The distance to the site's neighbours and density of states near the Fermi level of 15 point defects in crystals that contain titanium were determined by PBEsol calculations in the unnamed code and are presented below.

| crystal | crystal structure | defect | mean distance to neighbours (Å) | DOS within 0.4 eV of the Fermi level (states/eV per atom) |
|---|---|---|---|---|
| TiTaC2 | Pmmn | W-doped, cell of 32 atoms | 2.19 | 0.298 |
| TiTa3C4 | Pm-3m | P-doped, cell of 32 atoms | 2.38 | 0.308 |
| Ti3NbO8 | Cmmm | V-doped, cell of 24 atoms | 1.97 | 0.358 |
| Ti4NbAl2C3 | R3m | 25% V | 2.04 | 0.405 |
| TiTaSi4 | Amm2 | 12.5% Ge | 2.61 | 0.418 |
| Ti2AlN | P6_3/mmc | Sn-doped, cell of 32 atoms | 2.52 | 0.434 |
| TiS | NiAs type | Se-doped, cell of 36 atoms | 2.52 | 0.563 |
| Ti8Si7Ge | Pmmm | As-doped, cell of 32 atoms | 2.77 | 0.590 |
| ZrTi3Mo4Si8 | C2 | Nb-doped, cell of 32 atoms | 2.80 | 0.596 |
| TiTaC | Imma | 6.25% Sc | 2.22 | 0.625 |
| Ti2In5 | P4/mbm | Zr-doped, cell of 28 atoms | 3.03 | 0.658 |
| Ti2Cu | I4/mmm | Zr-doped, cell of 27 atoms | 2.88 | 0.769 |
| Ti2Pd | I4/mmm | Ag-doped, cell of 27 atoms | 2.74 | 0.784 |
| TiPt8 | I4/mmm | 6.25% Au | 2.80 | 0.801 |
| Ti2Sn | P6_3/mmc | 12.5% Sb | 2.90 | 0.951 |

The distance to the site's neighbours generally follows the density of states near the Fermi level, being larger in crystals whose density of states near the Fermi level is higher. This tendency is not without exceptions. Although TiTaC with 6.25% Sc has the higher density of states near the Fermi level (0.625 states/eV per atom against 0.418 states/eV per atom for TiTaSi4 with 12.5% Ge), its distance to the site's neighbours of 2.22 Å is smaller than that of TiTaSi4 with 12.5% Ge, 2.61 Å. A comparable exception arises for TiPt8 with 6.25% Au and Zr-doped Ti2In5. The higher density of states near the Fermi level belongs to TiPt8 with 6.25% Au (0.801 states/eV per atom, compared with 0.658 states/eV per atom for Zr-doped Ti2In5), but the distance to the site's neighbours of TiPt8 with 6.25% Au, 2.80 Å, is smaller than that of Zr-doped Ti2In5, 3.03 Å. The 4 crystals that contain carbon have a mean density of states near the Fermi level of 0.409 states/eV per atom, compared with 0.629 states/eV per atom for the remaining entries. Among the crystals considered, Ti2Sn with 12.5% Sb has the highest density of states near the Fermi level (0.951 states/eV per atom), while W-doped TiTaC2 has the lowest (0.298 states/eV per atom).